## Outward shift of the neighbours, maximum shift of a host atom and defect formation energy results for point defects in crystals that contain nitrogen

This record gives calculated outward shift of the neighbours, maximum shift of a host atom and defect formation energy for 12 point defects in crystals that contain nitrogen. The calculations were run in UPET 0.3.1 with PET-OMat-S.

<table>
<tr><th>crystal</th><th>crystal structure</th><th>defect</th><th>mean outward shift of neighbours (Å)</th><th>max. shift of a host atom (Å)</th><th>defect formation energy (eV)</th></tr>
<tr><td>Li3N</td><td>P6/mmm</td><td>N vacancy, cell of 31 atoms</td><td>0.158</td><td>0.971</td><td>0.869</td></tr>
<tr><td>Sn3N4</td><td>P31c</td><td>Sn vacancy (site 2 of 2), cell of 27 atoms</td><td>0.155</td><td>0.593</td><td>8.570</td></tr>
<tr><td>AlIn2N3</td><td>Cmc2_1</td><td>Al vacancy, cell of 23 atoms</td><td>0.320</td><td>0.363</td><td>8.628</td></tr>
<tr><td>GaIn3AsN3</td><td>P3m1</td><td>N vacancy (next to 3 Ga and 1 In), cell of 31 atoms</td><td>0.010</td><td>0.362</td><td>1.458</td></tr>
<tr><td>GaInN2</td><td>P3m1</td><td>Ga vacancy (site 1 of 2), +1.5% biaxial strain in the (0001) plane, cell of 31 atoms</td><td>0.256</td><td>0.292</td><td>6.553</td></tr>
<tr><td>Al3Ga2InN6</td><td>P3m1</td><td>Al-on-In antisite, cell of 48 atoms</td><td>−0.195</td><td>0.249</td><td>−3.643</td></tr>
<tr><td>Al3B5N8</td><td>Cm</td><td>B-on-Al antisite (site 2 of 3), cell of 32 atoms</td><td>−0.146</td><td>0.179</td><td>−0.102</td></tr>
<tr><td>TiNb2VN4</td><td>P-3m1</td><td>V vacancy, cell of 31 atoms</td><td>0.071</td><td>0.114</td><td>2.763</td></tr>
<tr><td>ZrTiN</td><td>Pmn2_1</td><td>N vacancy, cell of 23 atoms</td><td>0.051</td><td>0.108</td><td>4.089</td></tr>
<tr><td>ZrHfTi2N4</td><td>Pmm2</td><td>Hf vacancy, cell of 31 atoms</td><td>0.099</td><td>0.104</td><td>3.556</td></tr>
<tr><td>Si3Ge3N8</td><td>P-6</td><td>N vacancy (next to 3 Si), cell of 27 atoms</td><td>−0.044</td><td>0.065</td><td>4.514</td></tr>
<tr><td>TiMo3N4</td><td>P6_3/mmc</td><td>N vacancy (next to 6 Mo), cell of 31 atoms</td><td>0.021</td><td>0.031</td><td>1.862</td></tr>
</table>

Of all entries, the Al vacancy in AlIn2N3 had the highest defect formation energy (8.628 eV) and the Al-on-In antisite in Al3Ga2InN6 the lowest (−3.643 eV). A larger outward shift of the neighbours mostly went together with a higher defect formation energy. The trend did not hold for the N vacancy in Li3N compared with the N vacancy in Si3Ge3N8. Although the N vacancy in Li3N had the larger outward shift of the neighbours (0.158 Å versus −0.044 Å), its defect formation energy (0.869 eV) was lower than that of the N vacancy in Si3Ge3N8 (4.514 eV). The N vacancy in Li3N (0.158 Å) and the Sn vacancy in Sn3N4 (0.155 Å) were nearly equal in outward shift of the neighbours. The defect formation energy, however, was 0.869 eV for the N vacancy in Li3N and 8.570 eV for the Sn vacancy in Sn3N4.

All defects were neutral, and their energies referred to atoms exchanged with the pure elements.